Calculations with the unnamed code at the r2SCAN level supply the outward shift of the neighbours and maximum shift of a host atom of the 12 indium vacancies assembled in the table.

| crystal | crystal structure | defect | mean outward shift of neighbours (Å) | max. shift of a host atom (Å) |
|---|---|---|---|---|
| AlGa3In2As6 | Cm | In vacancy (site 2 of 2), cell of 35 atoms | -0.30 | 0.43 |
| GaInP2 | P3m1 | In vacancy, cell of 35 atoms | -0.27 | 0.34 |
| AlIn2AsP2 | P3m1 | In vacancy (next to 1 As and 3 P), cell of 23 atoms | -0.23 | 0.36 |
| Al2InSb3 | Cm | In vacancy (site 2 of 2), cell of 23 atoms | -0.22 | 0.31 |
| InCuSe2 | I-42d | In vacancy, cell of 31 atoms | -0.15 | 0.17 |
| MgIn7 | Fm-3m | In vacancy (next to 10 In and 2 Mg), cell of 31 atoms | -0.08 | 0.20 |
| Y2InTl5 | I4/mmm | In vacancy, cell of 31 atoms | -0.05 | 0.11 |
| AlGaInN3 | Cm | In vacancy (site 1 of 2), cell of 23 atoms | 0.10 | 0.16 |
| Sc2InN3 | P-3m1 | In vacancy, cell of 47 atoms | 0.10 | 0.11 |
| In4Te3O3 | Cm | In vacancy (site 3 of 4), cell of 29 atoms | 0.12 | 1.34 |
| GaInN2 | P-4m2 | In vacancy, −0.5% biaxial strain in the (001) plane, cell of 31 atoms | 0.12 | 0.14 |
| In2AsN | R3m | In vacancy (3-fold site), cell of 51 atoms | 0.59 | 0.60 |

No consistent connection between the outward shift of the neighbours and the maximum shift of a host atom emerges from these data.